## Films that contain zinc: electron affinity, ionisation energy and minimum direct gap

The table lists electron affinity, ionisation energy and minimum direct gap for 10 films that contain zinc. All values were calculated with HSE06 in VASP 6.6.1. Geometries were not relaxed here. They were taken from a relaxation with r2SCAN.

| crystal | crystal structure | film | electron affinity (eV) | ionisation energy (eV) | minimum direct gap (eV) |
|---|---|---|---|---|---|
| ZnHgTeSe(11-20) | R3m | 4.3 Å | 3.38 | 5.964 | 2.59 |
| MgZn2CdS4(010) | Cm | 5.9 Å | 3.16 | 6.819 | 3.66 |
| ZnSnSb2(110) | I-42d | 4.4 Å | 4.14 | 5.180 | 1.35 |
| MgZnO2(11-20) | P3m1 | 4.9 Å | 2.91 | 6.722 | 3.81 |
| ZnCd2Hg3Te3S3(010) | Cm | 13.0 Å | 4.47 | 5.793 | 1.32 |
| Mg5ZnO6(010) | Cmmm | 12.7 Å | 1.54 | 5.473 | 4.93 |
| ZnHg2Te3(010) | Imm2 | 6.9 Å | 3.76 | 5.467 | 1.71 |
| ZnCdO2(010) | Cm | 6.8 Å | 4.51 | 6.792 | 2.29 |
| ZnHgSe2(11-20) | R3m | 10.4 Å | 4.31 | 6.017 | 1.71 |
| Zn2TeSe(11-20) | R3m | 8.3 Å | 3.29 | 5.973 | 2.68 |

- ZnCdO2(010) has the largest electron affinity in the table, 4.51 eV. Mg5ZnO6(010) has the smallest electron affinity, 1.54 eV.
- There is a tendency here. Crystals with a larger minimum direct gap usually have a smaller electron affinity.
- ZnCdO2(010) goes against this: its minimum direct gap is larger than that of ZnSnSb2(110) (2.29 eV against 1.35 eV), yet its electron affinity is larger (4.51 eV against 4.14 eV).
- Crystals that contain magnesium number 3. On average their electron affinity is 2.54 eV. For the remaining crystals it is 3.98 eV.